This entry holds the lattice parameter a and density of 17 crystals of space group F-43m that contain oxygen, as calculated with PET-OMAD-S in UPET 0.3.1. The mean atomic mass needs no calculation, since it follows from the formula of each crystal.

| crystal | mean atomic mass (u) | a (Å) | density (g/cm³) |
|---|---|---|---|
| TiSiO4 | 23.32 | 7.90 | 1.884 |
| ZnSO4 | 26.91 | 7.80 | 2.263 |
| ZnTeO4 | 42.83 | 8.67 | 2.623 |
| CsLiCrO4 | 36.55 | 8.10 | 3.192 |
| ZnWO4 | 52.20 | 8.52 | 3.364 |
| K2GaBO4 | 27.84 | 7.56 | 3.425 |
| KLaTiNbO6 | 41.48 | 7.91 | 5.559 |
| KLaZrNbO6 | 45.81 | 8.15 | 5.622 |
| BaCaZrSnO6 | 48.33 | 8.21 | 5.802 |
| SrTiNbSnO6 | 44.31 | 7.92 | 5.921 |
| LaTiAlSnO6 | 42.85 | 7.68 | 6.277 |
| BaSrZrSnO6 | 53.09 | 8.24 | 6.295 |
| KLaHfTiO6 | 50.04 | 7.99 | 6.527 |
| KLaHfNbO6 | 54.54 | 8.12 | 6.766 |
| CsRbW4O12 | 63.65 | 10.34 | 6.886 |
| KSrHfBiO6 | 61.02 | 8.25 | 7.214 |
| ZnCuRh4O8 | 47.75 | 8.48 | 7.285 |

The lattice parameter a is largest for CsRbW4O12, with 10.34 Å, and smallest for K2GaBO4, with 7.56 Å. In most pairs of crystals, the one with the higher mean atomic mass also has the larger lattice parameter a. The tendency does not hold for KLaHfNbO6 and ZnTeO4. Although KLaHfNbO6 has the higher mean atomic mass, 54.54 u compared with 42.83 u, its lattice parameter a of 8.12 Å is smaller than the 8.67 Å of ZnTeO4.